### Effective electron mass and minimum direct gap of crystals of space group C2/m

The table below lists effective electron mass and minimum direct gap for 7 crystals of space group C2/m, calculated with PBE in CP2K 2026.2. Geometries come from an earlier relaxation with PBEsol. Note on the mass column: it is determined by the formula and involves no calculation.

```
crystal    electron mass (mₑ)  minimum direct gap (eV)  mean atomic mass (u)
Mg5ZnO6                   0.3                     3.80                    24
In2Si2O7                  0.4                     2.99                    36
TiO2                      1.9                     2.95                    27
WSn2O5                    0.8                     2.63                    63
TaNO                      1.1                     2.55                    70
Sr2MgTeO6                 0.4                     2.38                    42
HfSiGe4N8                 0.2                     1.02                    44
```

The minimum direct gap of Mg5ZnO6 is the largest in the set (3.80 eV), and that of HfSiGe4N8 is the smallest (1.02 eV). Sorting by mean atomic mass roughly reverses the order by minimum direct gap, with a higher mean atomic mass usually meaning a smaller minimum direct gap. The tendency breaks for WSn2O5 and Sr2MgTeO6. Although the mean atomic mass of WSn2O5 (63 u) is higher than that of Sr2MgTeO6 (42 u), the minimum direct gap of WSn2O5 (2.63 eV) is larger than that of Sr2MgTeO6 (2.38 eV).